**A table of crystals of space group Pm that contain phosphorus and their band gaps**

We calculated the band gaps for 8 crystals of space group Pm that contain phosphorus with PBEsol in GPAW, and the results are listed below. Unlike the other columns, the mean atomic mass is not calculated from the crystal structure but from the formula alone.

```
crystal      mean atomic mass (u)  band gap (eV)
Na2PNO6                     18.70          3.082
K2PNO6                      21.92          3.000
Rb2PNO6                     31.19          3.011
Cs2PNO6                     40.68          3.038
ScCo3Rh3P4                  59.49          0.000
Al2In4AsP5                  61.92          1.013
AlGa3SbAs2P                 67.34          0.463
In8Sb3As2P3                 95.41          0.000
```

The crystals that contain oxygen, 4 in all, have a mean band gap of 3.033 eV, while the other crystals have a mean of 0.369 eV. Crystals with a higher mean atomic mass mostly have a smaller band gap. The trend is not followed by Cs2PNO6 and K2PNO6. The mean atomic mass of Cs2PNO6 is higher (40.68 u, against 21.92 u for K2PNO6), while the band gap of Cs2PNO6, at 3.038 eV, is larger than the 3.000 eV of K2PNO6.